Calculated volume per atom, formation energy, band gap and density of states near the Fermi level of crystals of space group Cm

The table below lists the volume per atom, formation energy, band gap and density of states near the Fermi level of 9 crystals of space group Cm, and every value in it was calculated with LDA in VASP.

| crystal | volume per atom (Å³) | formation energy (eV/atom) | band gap (eV) | DOS within 0.2 eV of the Fermi level (states/eV per atom) |
|---|---|---|---|---|
| NiCuRu2 | 12.0 | 0.216 | 0.0 | 1.072 |
| Co4Ni2Ir | 10.7 | 0.037 | 0.0 | 1.372 |
| Ru5Mo | 13.4 | -0.023 | 0.0 | 0.829 |
| Fe2NiPdPt2 | 12.8 | -0.094 | 0.0 | 0.983 |
| PdPTe | 19.2 | -0.207 | 0.0 | 0.425 |
| Re2SeS3 | 17.8 | -0.465 | 0.0 | 0.261 |
| Al2B3P3N2 | 11.6 | -0.521 | 0.0 | 0.124 |
| TaNb3C2N2 | 12.4 | -0.911 | 0.0 | 0.426 |
| HfWN | 13.0 | -1.095 | 0.0 | 0.311 |

The density of states near the Fermi level and the formation energy generally go up together here: where the density of states near the Fermi level is higher, the formation energy is usually higher too. We should not expect the rule to hold for every pair. For TaNb3C2N2 and Re2SeS3, the density of states near the Fermi level values are 0.426 states/eV per atom and 0.261 states/eV per atom, so TaNb3C2N2 has the higher one, but the formation energy values are -0.911 eV/atom and -0.465 eV/atom, and the formation energy of TaNb3C2N2 is lower.

Likewise, HfWN and Al2B3P3N2 do not follow the pattern. With 0.311 states/eV per atom, HfWN has the higher density of states near the Fermi level, compared with 0.124 states/eV per atom for Al2B3P3N2, and yet the formation energy of HfWN, which is -1.095 eV/atom, is lower than that of Al2B3P3N2, which is -0.521 eV/atom. A similar density of states near the Fermi level does not guarantee a similar formation energy, as PdPTe and TaNb3C2N2 show. With 0.425 states/eV per atom and 0.426 states/eV per atom, their density of states near the Fermi level hardly differs, but the formation energy is -0.207 eV/atom and -0.911 eV/atom respectively.